# Ionisation energy, minimum direct gap and electron affinity for films with (001) faces: calculated values

Listed below are 12 films with (001) faces with their ionisation energy, minimum direct gap and electron affinity. All values were calculated with PBE+D3(BJ) in VASP 6.6.1. Structural relaxation had been carried out beforehand with PBEsol.

```
crystal       crystal structure              film  ionisation energy (eV)  minimum direct gap (eV)  electron affinity (eV)
BeO(001)               P4_2/mnm            12.1 Å                   6.982                     5.52                    1.46
SiO2(001)              P4_12_12             5.3 Å                   7.902                     3.29                    4.63
KClO4(001)                 Pnma            10.9 Å                   7.449                     5.61                    1.86
Na3PS4(001)               I-43m            10.4 Å                   5.762                     2.51                    3.25
KCl(001)              rock salt            12.4 Å                   6.223                     5.05                    1.17
Ba2PbO4(001)             I4/mmm            19.9 Å                   3.963                     1.52                    2.59
SnO2(001)                rutile             6.4 Å                   6.842                     0.84                    6.01
ZnO(001)              rock salt             8.5 Å                   5.085                     2.27                    4.27
SrMgO2(001)                Pnma             5.4 Å                   5.451                     3.01                    2.80
Ge(001)                 diamond   7.1 Å, H-capped                   4.942                     1.49                    3.45
GeSnO4(001)              P2_1/c             7.4 Å                   7.354                     0.97                    6.42
SiGeSn(001)                C2/m  16.0 Å, H-capped                   4.556                     0.67                    3.97
```

The minimum direct gap is largest for KClO4(001) (5.61 eV) and smallest for SiGeSn(001) (0.67 eV). A tendency can be seen for the minimum direct gap to be smaller where the electron affinity is larger.

Against this tendency, SiO2(001) has a larger electron affinity than Ba2PbO4(001) (4.63 eV against 2.59 eV) and still a larger minimum direct gap (3.29 eV against 1.52 eV). KClO4(001) and KCl(001) also depart from the tendency. Of the two, the larger electron affinity belongs to KClO4(001) (1.86 eV versus 1.17 eV), whereas the minimum direct gap of KClO4(001), 5.61 eV, is larger than the 5.05 eV of KCl(001). The 3 crystals that contain tin have a mean minimum direct gap of 0.83 eV, and the others one of 3.36 eV.